### Shear modulus, elastic constant C12 and longitudinal speed of sound for a set of crystals that contain manganese

This table summarizes shear modulus, elastic constant C12 and longitudinal speed of sound of 8 crystals that contain manganese, as computed at the MACE-MPA-0 level with MACE.

```
crystal,shear modulus (GPa),C12 (GPa),longitudinal speed of sound (km/s)
VMn2Si (Heusler),104.72,166.38,7.368
Mn2CoNi2 (I4mm),86.51,79.35,5.901
Mn2ReSnC (P4/mmm),63.56,85.52,4.440
Ti2MnZnO6 (R3),57.13,151.34,7.323
MnFe2Pt (P-6m2),50.47,138.80,4.190
MnFe2Co (R-3m),47.53,94.16,4.870
Li6MnCl8 (Fm-3m),19.13,24.47,5.178
MnZnSe2 (P-6m2),12.72,65.78,3.735
```

With 7.368 km/s, the longitudinal speed of sound of VMn2Si is the highest in the set. At the other end, MnZnSe2 has 3.735 km/s. Crystals with a higher shear modulus tend to have a higher longitudinal speed of sound as well. This does not hold for Mn2ReSnC and Li6MnCl8: Mn2ReSnC has the higher shear modulus (63.56 GPa against 19.13 GPa), but its longitudinal speed of sound is lower (4.440 km/s against 5.178 km/s).